# Calculated density and volume per atom for crystals of space group P4/mmm

Calculated density and volume per atom for 14 crystals of space group P4/mmm (r2SCAN, the unnamed code). The column of mean atomic mass was worked out from the formulae, not calculated.

```
crystal    mean atomic mass (u)  density (g/cm³)  volume per atom (Å³)
RhRu                        102           12.452                 13.60
InCu2Ag                      87            9.483                 15.31
Ti2Fe4SnC                    56            8.035                 11.62
BaSrHf2O6                    68            7.890                 14.27
NaLaHf2O6                    61            7.474                 13.66
SrHfTi2O6                    46            6.615                 11.49
NaSrInHg                    107            6.080                 29.09
CaPbF4                       54            5.840                 15.32
Al8NiCuW2                    59            5.606                 17.42
TaVAl6                       49            5.426                 15.06
GaInP2                       62            5.406                 18.93
ZnAl7                        32            3.343                 15.79
Al7Si                        27            2.880                 15.64
LiSc                         26            1.933                 22.29
```

- Most crystals with a higher density have a smaller volume per atom, but the trend is not strict.
- NaSrInHg goes against this: its density is higher than that of Al7Si (6.080 g/cm³ against 2.880 g/cm³), yet its volume per atom of 29.09 Å³ is larger than the 15.64 Å³ of Al7Si.
- NaSrInHg is the denser of the two even though its volume per atom is larger. The reason is its heavier atoms: a mean atomic mass of 107 u against 27 u for Al7Si.
- NaSrInHg has the largest volume per atom, at 29.09 Å³. SrHfTi2O6 has the smallest, at 11.49 Å³.